# Computed formation energy, volume per atom and effective electron mass in crystals that contain nitrogen

For 6 crystals that contain nitrogen, the formation energy, volume per atom and effective electron mass were calculated with PBEsol, using GPAW 26.7.0. The values are collected below. The mean atomic mass is read off the formula, so it does not depend on the calculations.

```
crystal      structure  formation energy (eV/atom)  mean atomic mass (u)  volume per atom (Å³)  electron mass (mₑ)
Hf2SN2           P-3m1                       -1.82                  83.4                  14.0                0.44
Sn2CN4            Aea2                        0.26                  43.6                  18.8                0.60
ScGaN2            R-3m                       -1.10                  35.7                  10.3                0.48
Al3In2BN6           P1                       -0.83                  33.8                  10.9                0.29
Ge2SiN4           Imma                       -0.46                  32.8                   9.4                0.39
ZrTiSi2N4O2         P1                       -1.77                  28.3                  14.4                2.55
```

The formation energies do not follow the effective electron masses in any clear way in these data. The formation energy is highest for Sn2CN4 (0.26 eV/atom) and lowest for Hf2SN2 (-1.82 eV/atom).